### Minimum direct gaps in a set of crystals that contain gallium

Here we look at 9 crystals that contain gallium. Their minimum direct gaps were calculated with PBEsol+SOC in GPAW and are given in the table. Before these calculations, the structures were relaxed with a different method, PBE. The mean atomic mass in the table is not a result of the calculations. It follows directly from the formula.

| crystal | structure | minimum direct gap (eV) | mean atomic mass (u) |
|---|---|---|---|
| GaN | zinc blende | 1.60 | 41.87 |
| Sc3GaN4 | Cmmm | 0.45 | 32.58 |
| ScGaN2 | R-3m | 2.60 | 35.67 |
| Al2GaInP4 | P-42m | 1.46 | 45.30 |
| AlGa3As2P2 | Cm | 0.93 | 55.99 |
| Ga4As3P | Amm2 | 0.33 | 66.83 |
| KGaF4 | I-4m2 | 5.14 | 30.80 |
| Ga2AsP | R3m | 0.62 | 61.34 |
| YGaN2 | P3m1 | 1.01 | 46.66 |

As a rule of thumb for this table, the mean atomic mass is lower in crystals whose minimum direct gap is larger. Not every pair fits. Al2GaInP4 has a minimum direct gap of 1.46 eV and Sc3GaN4 one of 0.45 eV, so the minimum direct gap of Al2GaInP4 is larger, but the mean atomic mass of Al2GaInP4 is higher: 45.30 u, compared with 32.58 u for Sc3GaN4.

The minimum direct gap spans from 0.33 eV for Ga4As3P to 5.14 eV for KGaF4. Averaged over the 3 crystals that contain arsenic, the minimum direct gap is 0.63 eV. For the rest it is 2.04 eV.